# Computed values of Young's modulus, bulk modulus, density and volume per atom, crystals that contain zinc

Listed below are the Young's modulus, bulk modulus, density and volume per atom of 12 crystals that contain zinc, as calculated with LDA in SIESTA.

| crystal | structure | Young's modulus (GPa) | bulk modulus (GPa) | density (g/cm³) | volume per atom (Å³) |
|---|---|---|---|---|---|
| ZnIr | CsCl type | 279.8 | 268 | 16.331 | 13.10 |
| ZnCo | CsCl type | 241.0 | 217 | 9.456 | 10.92 |
| ZnPd | P4/mmm | 165.7 | 191 | 10.831 | 13.17 |
| Mg3ZnO4 | P4/mmm | 297.7 | 171 | 4.561 | 9.21 |
| MnZn | CsCl type | 160.4 | 167 | 8.305 | 12.03 |
| ZnCdO2 | P-4m2 | 66.2 | 138 | 6.506 | 13.39 |
| Zn2AlAgS4 | I-42m | 73.3 | 82 | 4.157 | 19.67 |
| MgZn2SeS2 | I-4m2 | 65.5 | 78 | 3.981 | 20.73 |
| YZn | CsCl type | 76.8 | 68 | 6.218 | 20.60 |
| ZnCd2Hg2Te5 | Imm2 | 40.6 | 50 | 6.834 | 32.30 |
| Zn2AsBr | P3m1 | 33.0 | 42 | 4.911 | 24.14 |
| Zn3CdCl8 | R-3m | 37.3 | 31 | 3.944 | 20.77 |

In most cases, the crystal with the higher Young's modulus has the smaller volume per atom. YZn and ZnCdO2 go against this tendency. With a Young's modulus of 76.8 GPa, YZn is above ZnCdO2 (66.2 GPa), while the volume per atom of YZn, 20.60 Å³, is larger than that of ZnCdO2, 13.39 Å³. Among the entries, 3 crystals contain cadmium. Their Young's modulus averages 48.0 GPa, and that of the other crystals 154.8 GPa. Looking at the Young's modulus column, the values range from 33.0 GPa for Zn2AsBr up to 297.7 GPa for Mg3ZnO4. LDA usually gives volumes slightly smaller than measured, and so densities slightly too high. Whether all of these crystals can be made is not something these calculations answer. A few of them are known only on paper.